Calculated elastic constant C11 and elastic constant C13 of 9 crystals that contain tin. Method PET-OMat-S, program UPET 0.3.1.

\begin{tabular}{lrrr}
\hline
crystal & structure & C11 (GPa) & C13 (GPa) \\
\hline
Au3Pd3Sn2 & R-3m & 159 & 82 \\
Fe6Si3GeSn2 & P-6m2 & 204 & 49 \\
La6AlSn & P4/mmm & 53 & 31 \\
Al4Sn & R-3m & 87 & 41 \\
Y2CdPdSn4 & P4/mmm & 78 & 52 \\
Cr2Pt2SnSb & R3m & 155 & 91 \\
Si5Ge2Sn5 & P3m1 & 76 & 42 \\
Si3Sn5 & R3m & 87 & 22 \\
HfNi2SnO6 & R3 & 284 & 99 \\
\hline
\end{tabular}

On the whole, the higher the elastic constant C13, the higher the elastic constant C11. Against the trend, Si5Ge2Sn5 has a higher elastic constant C13 than Si3Sn5, 42 GPa against 22 GPa, while its elastic constant C11 of 76 GPa is lower than the 87 GPa of Si3Sn5. The same holds for Cr2Pt2SnSb against Fe6Si3GeSn2, where the elastic constant C13 is higher for Cr2Pt2SnSb (91 GPa against 49 GPa) while the elastic constant C11 is lower (155 GPa against 204 GPa). Crystals that contain silicon (3 of them) average 38 GPa in elastic constant C13, against 66 GPa for the others. HfNi2SnO6 has the highest elastic constant C13 (99 GPa), and Si3Sn5 has the lowest elastic constant C13 (22 GPa).